### Calculated volume per atom and bulk modulus of crystals that contain arsenic

The volume per atom and bulk modulus of 12 crystals that contain arsenic are listed below. They were computed with UPET, using PET-OMat-S+D3(BJ).

| crystal | structure | volume per atom (Å³) | bulk modulus (GPa) |
|---|---|---|---|
| AsPS3 | P2_1/c | 21.84 | 20 |
| Bi4AsTe3SeBr | Cm | 31.39 | 34 |
| In4Sb2AsP | Pm | 30.88 | 48 |
| Al3In3Bi3As2P | Cm | 29.73 | 49 |
| Ga3InSbAs3 | Cm | 25.68 | 58 |
| Ga2InAs3 | P6_3mc | 24.84 | 60 |
| In3AsP2 | Cm | 26.54 | 61 |
| Al4GaInSb2As4 | Cm | 25.56 | 62 |
| Al2InAsP2 | Imm2 | 22.62 | 75 |
| Al2AsP | Cm | 21.45 | 81 |
| Co2SbAsS2 | P2_1 | 15.02 | 139 |
| B3AsP2 | Imm2 | 12.09 | 149 |

Crystals with a higher bulk modulus mostly have a smaller volume per atom. There are exceptions. In3AsP2 does not fit the pattern when set beside AsPS3. Its bulk modulus is higher (61 GPa against 20 GPa). Its volume per atom is larger (26.54 Å³ against 21.84 Å³). The bulk modulus of B3AsP2 is 149 GPa, the highest in the table. The bulk modulus of AsPS3 is 20 GPa, the lowest. These results say nothing about whether each crystal can be made. Some have so far only been described on paper.